**Calculated distance to the site's neighbours and change in volume per atom of point defects in crystals that contain tungsten**

We calculate the distance to the site's neighbours and change in volume per atom of 13 point defects in crystals that contain tungsten with r2SCAN+D3(BJ), using VASP, and collect the results in the table below.

| crystal | crystal structure | defect | mean distance to neighbours (Å) | change in volume (%) |
|---|---|---|---|---|
| NbWTeSe3 | P3m1 | Bi-doped, cell of 24 atoms | 2.8092 | 4.476 |
| WSe2 | P6_3/mmc | Mg-doped, cell of 24 atoms | 2.6052 | 1.977 |
| TaW3S8 | Pmm2 | Nb-doped, cell of 24 atoms | 2.4480 | 1.159 |
| WMoSe2S2 | P3m1 | Br-doped, cell of 36 atoms | 2.6415 | 0.766 |
| W4Se5S3 | P3m1 | 16.7% As | 2.5596 | 0.358 |
| WMoS4 | P-6m2 | 2.78% Cl | 2.5000 | 0.126 |
| WSeS | P6_3mc | Cl-doped, cell of 24 atoms | 2.5249 | 0.083 |
| W3MoS8 | P-6m2 | Cl-doped, cell of 36 atoms | 2.5185 | -0.104 |
| WMo3Se3S5 | Pm | As-doped, cell of 24 atoms | 2.5304 | -0.189 |
| W2Mo2SeS7 | P3m1 | 14.3% P | 2.4094 | -0.603 |
| W2Mo2Te3S5 | P3m1 | As-doped, cell of 36 atoms | 2.5581 | -0.773 |
| W4Te3Se5 | P3m1 | 20% P | 2.3927 | -1.234 |
| TaWTe2Se2 | P3m1 | P-doped, cell of 24 atoms | 2.4363 | -1.547 |

Sorting by distance to the site's neighbours, we find that the change in volume per atom mostly rises along with it. As-doped W2Mo2Te3S5 departs from this tendency. Its distance to the site's neighbours is larger than that of Nb-doped TaW3S8 (2.5581 Å against 2.4480 Å), but its change in volume per atom is smaller (-0.773 % against 1.159 %).